Formation energy, volume per atom and refractive index at 589 nm for crystals that contain gallium

The formation energy, volume per atom and refractive index at 589 nm below were calculated for 18 crystals that contain gallium with PBEsol, using VASP 6.6.1.

```
crystal                    formation energy (eV/atom)  volume per atom (Å³)  refractive index at 589 nm
GdGaO3 (cubic perovskite)                     -2.6008                11.039                       2.701
InGaZnO4 (R3m)                                -1.7346                11.711                       2.235
ZnGa2In2CuO8 (Pm)                             -1.5627                11.662                       2.231
Sc3GaN4 (P-43m)                               -1.3796                13.518                       2.895
Li2AlGaSe4 (I-4)                              -0.9711                22.991                       2.725
Ga3InS6 (P1)                                  -0.6524                22.162                       2.993
AlGa3Te2Se2S2 (P1)                            -0.5845                26.527                       3.405
Ga2TeS2 (I4_1md)                              -0.5664                25.120                       3.335
AlGaCu2Se4 (I-4)                              -0.5317                21.431                       3.329
AgGaS2 (I-42d)                                -0.5216                20.924                       3.108
GaCuSe2 (I-42d)                               -0.4603                21.524                       3.167
Li8Al3GaRh4 (P-43m)                           -0.4540                13.050                       1.737
AlGa4In3N8 (Pm)                               -0.4487                12.722                       2.643
V2MnGa2Ni3 (Pn-3m)                            -0.3081                11.655                       4.413
GaAs (wurtzite)                               -0.3043                22.664                       4.398
GaIr (Pnma)                                   -0.2930                14.662                       3.414
Al2Ga3InSb3As3 (P1)                           -0.1820                26.617                       4.285
AlGa4In3Sb8 (Pm)                              -0.0735                30.900                       4.822
```

Crystals with a higher refractive index at 589 nm mostly have a higher formation energy as well. Compare Sc3GaN4 with Li8Al3GaRh4. With 2.895, Sc3GaN4 has the higher refractive index at 589 nm (against 1.737), yet its formation energy of -1.3796 eV/atom is lower than the -0.4540 eV/atom of Li8Al3GaRh4. The highest refractive index at 589 nm belongs to AlGa4In3Sb8 (4.822), the lowest to Li8Al3GaRh4 (1.737).